### Table of formation energy, density and volume per atom, crystals that contain silicon

Calculated values (SevenNet-0, SevenNet) of the formation energy, density and volume per atom are tabulated for 10 crystals that contain silicon. Mean atomic masses are taken from the formulas, not from the calculations.

```
crystal   structure  formation energy (eV/atom)  mean atomic mass (u)  density (g/cm³)  volume per atom (Å³)
ZrSiO4      P-42_1m                      -2.838                    31              4.8                  10.5
TiSi2C3      P6_3mc                      -0.264                    23              3.4                  11.3
Ge2SiN4      P2_1/m                      -0.455                    33              4.6                  11.9
NiIrSi2      Pmc2_1                      -0.637                    77              9.6                  13.3
Si2GeC         P3m1                       0.385                    35              3.7                  15.8
SnSiO4           P2                      -2.074                    35              3.5                  16.5
Zr3TiSi4         Pm                      -0.889                    54              5.3                  17.1
CaSi2     CdI2 type                      -0.387                    32              2.5                  21.7
SiSn          I-4m2                       0.410                    73              5.5                  22.2
CdSiBi2       I-42d                       0.310                   140              6.6                  34.9
```

A tendency is seen for the volume per atom to be larger in crystals whose mean atomic mass is higher. NiIrSi2 and CaSi2 run against this. NiIrSi2 has the higher mean atomic mass (77 u against 32 u), but its volume per atom, 13.3 Å³, is smaller than the 21.7 Å³ of CaSi2. The volume per atom of CdSiBi2, 34.9 Å³, is the largest volume per atom in the table. At the other end stands ZrSiO4 with 10.5 Å³.